### The degree of spin polarisation near the Fermi level and net spin moment per atom of crystals that contain vanadium

For 14 crystals that contain vanadium, we calculated the degree of spin polarisation near the Fermi level and net spin moment per atom with PBE, using CP2K, and gathered the results in the table. The crystal structures were relaxed beforehand with rev-vdW-DF2, a different method from the one used for these values. The mean atomic mass is not a calculated result. It follows directly from each crystal's formula.

| crystal | structure | mean atomic mass (u) | degree of spin polarisation (%) | net moment per atom (μB) |
|---|---|---|---|---|
| VSbS3 | P3m1 | 53.78 | 99.4 | 0.40 |
| Ti2VSe4S2 | P3m1 | 58.52 | 33.5 | 0.11 |
| V2TeSeS2 | P3m1 | 62.10 | 45.1 | 0.28 |
| VMoSe3S | P3m1 | 69.31 | 27.9 | 0.15 |
| VWSe2S2 | P3m1 | 76.14 | 43.1 | 0.14 |
| TiVSnSe6 | P3m1 | 76.82 | 48.4 | 0.12 |
| VPtSe2S2 | P-3m1 | 78.01 | 71.4 | 0.21 |
| ZrVSnSe6 | P3m1 | 81.63 | 62.4 | 0.13 |
| HfVSnSe6 | P3m1 | 91.33 | 66.3 | 0.13 |
| VWTe2S2 | P-6m2 | 92.35 | 49.4 | 0.16 |
| VTe2 | P6_3/mmc | 102.05 | 38.4 | 0.31 |
| VWTe2Se2 | P3m1 | 107.99 | 51.4 | 0.15 |
| VWTe3Se | P3m1 | 116.09 | 39.9 | 0.14 |
| HfVTe4 | P2/m | 123.31 | 62.2 | 0.24 |

Sorting the crystals by degree of spin polarisation near the Fermi level does not bring any clear order to their net spin moments per atom. Of all the crystals here, VSbS3 has the highest degree of spin polarisation near the Fermi level (99.4 %) and VMoSe3S the lowest (27.9 %). Down the group, the degree of spin polarisation near the Fermi level climbs steadily: TiVSnSe6 48.4 %, ZrVSnSe6 62.4 %, HfVSnSe6 66.3 %.